For 8 films that contain arsenic, the table shows the electron affinity and band gap. These were obtained from optB86b-vdW calculations in VASP 6.6.1. These calculations start from structures relaxed with PBE.

```
crystal                crystal structure                     film  electron affinity (eV)  band gap (eV)
Ga2SbAs(11-20)                      P3m1                    8.4 Å                     4.0           1.03
Al2InAs3(11-20)                     P3m1                    8.3 Å                     4.1           1.21
Ga5In10Sb4As11(11-20)                  –  11 Å, Sb at the surface                     4.3           0.53
ScAlAs2(11-20)                      R-3m                    7.6 Å                     4.3           0.17
GaIn2As3(11-20)                        –  11 Å, As at the surface                     4.4           0.58
ZnGeAs2(110)                       I-42d                    4.1 Å                     4.5           0.97
ZnGeAsP(11-20)                       R3m                    8.0 Å                     4.8           0.25
ZnSiAsP(11-20)                         –   8 Å, As at the surface                     5.0           0.15
```

The electron affinity ranges from 4.0 eV for Ga2SbAs(11-20) to 5.0 eV for ZnSiAsP(11-20). The band gap and the electron affinity tend to move in opposite directions. Where the band gap is larger, the electron affinity is mostly smaller. ZnGeAs2(110) and ScAlAs2(11-20) go against this tendency. The band gap of ZnGeAs2(110) is larger, 0.97 eV against 0.17 eV. Yet its electron affinity is larger, 4.5 eV against 4.3 eV. If only the 3 crystals that contain zinc are counted, the mean electron affinity is 4.8 eV. The other crystals give a mean of 4.2 eV.